Table of crystals of three elements with their computed Drude plasma energy, volume per atom, product of resistivity and mean free path and density

Let's start with the table. It holds the Drude plasma energy, volume per atom, product of resistivity and mean free path and density of 6 crystals of three elements, all computed with PBEsol in VASP.

```
crystal   structure  Drude plasma energy (eV)  volume per atom (Å³)  resistivity × mean free path (×10⁻¹⁶ Ω m²)  density (g/cm³)
InCuAg         Imm2                       8.0                16.464                                        10.0             9.62
MgInAg2     Heusler                       7.6                18.276                                        11.9             8.06
Al2Cu3Ag       P3m1                       7.3                13.624                                         9.4             7.16
NbVC2          R-3m                       5.4                10.009                                         9.1             6.96
AlCoCu2        P3m1                       5.2                11.819                                         9.2             7.48
TiNb2N3       P-6m2                       2.8                10.279                                        20.1             7.42
```

In general, a higher density comes with a larger volume per atom in this table, with some exceptions. One pair that breaks the pattern is InCuAg and MgInAg2. The density of InCuAg is 9.62 g/cm³ and that of MgInAg2 is 8.06 g/cm³, yet the volume per atom of InCuAg, 16.464 Å³, is smaller than the 18.276 Å³ of MgInAg2. Density is the mean atomic mass divided by the volume per atom. With the mass in u and the volume in Å³, multiplying by 1.6605 gives g/cm³. For the 3 crystals that contain silver, the volume per atom averages 16.121 Å³, compared with 10.702 Å³ for the remaining ones.